Log entry, crystals of three elements: mean nearest-neighbour distance and minimum direct gap

This table holds the mean nearest-neighbour distance and minimum direct gap for 12 crystals of three elements. None of it is measured: the numbers were computed with PBEsol, using the unnamed code. We list the mean atomic mass for reference only, since it comes from the formula and not from the calculations.

```
crystal,mean atomic mass (u),mean nearest-neighbour distance (Å),minimum direct gap (eV)
HC2N3 (Cmc2_1),11.2,1.31,4.71
BaSO3 (P2_1/m),43.5,1.79,4.28
LuNbO4 (C2/m),55.3,1.96,3.62
Mg3Zn2O5 (C2/m),28.4,2.11,3.27
CaTiO3 (R3c),27.2,1.96,2.95
Ta3VO10 (Amm2),53.8,1.82,2.03
ZrGeO4 (Pmn2_1),38.0,1.94,1.97
HfGeO4 (Cmmm),52.5,1.94,1.57
Mg2SbN3 (Cmc2_1),35.4,2.01,1.44
TaBiO4 (P-4m2),75.7,2.13,1.33
TaAsO4 (Cmmm),53.3,2.00,1.04
Al3InSb4 (Pmm2),85.4,2.68,0.94
```

Crystals with a larger minimum direct gap tend to have a smaller mean nearest-neighbour distance, though this is a tendency and not a strict rule. For Mg3Zn2O5 and HfGeO4 the rule breaks down. The minimum direct gap is 3.27 eV for Mg3Zn2O5 and 1.57 eV for HfGeO4, while the mean nearest-neighbour distance is 2.11 Å for Mg3Zn2O5 and 1.94 Å for HfGeO4, so the mean nearest-neighbour distance of Mg3Zn2O5 is larger. We see the same kind of break with LuNbO4 and Ta3VO10 too. For minimum direct gap, LuNbO4 has 3.62 eV and Ta3VO10 has 2.03 eV, so the minimum direct gap of LuNbO4 is larger. For mean nearest-neighbour distance, however, LuNbO4 has 1.96 Å and Ta3VO10 has 1.82 Å, which means the mean nearest-neighbour distance of LuNbO4 is larger. The mean nearest-neighbour distance ranges from 1.31 Å for HC2N3 up to 2.68 Å for Al3InSb4.